**Crystals of space group P2_1/m: volume per atom and density**

The table lists 7 crystals of space group P2_1/m with their volume per atom and density, calculated with TPSS in VASP. The mean atomic mass is not a calculated result. It follows from the formula.

\begin{tabular}{lrrr}
\hline
crystal & volume per atom (Å³) & density (g/cm³) & mean atomic mass (u) \\
\hline
Ni4Si3Ge & 12.20 & 6.7 & 48.96 \\
Pt4Si3Ge & 15.44 & 12.6 & 117.15 \\
SrSO3 & 14.46 & 3.9 & 33.54 \\
PdPtSiGe & 15.65 & 10.7 & 100.55 \\
PbSO3 & 14.68 & 6.5 & 57.45 \\
SnSO3 & 15.89 & 4.2 & 39.75 \\
Pd4Si3Ge & 15.05 & 8.0 & 72.82 \\
\hline
\end{tabular}

Density: maximum for Pt4Si3Ge (12.6 g/cm³), minimum for SrSO3 (3.9 g/cm³). Where the density is higher, the mean atomic mass is mostly higher too. Ni4Si3Ge and PbSO3 run against this. Ni4Si3Ge has the higher density (6.7 g/cm³ against 6.5 g/cm³), but its mean atomic mass, 48.96 u, is lower than the 57.45 u of PbSO3. Ni4Si3Ge 6.7 g/cm³, Pd4Si3Ge 8.0 g/cm³, Pt4Si3Ge 12.6 g/cm³: one element moves down its group of the periodic table, and the density increases each time. Averaged over the 3 crystals that contain sulfur, the density is 4.9 g/cm³. Over the remaining crystals it is 9.5 g/cm³.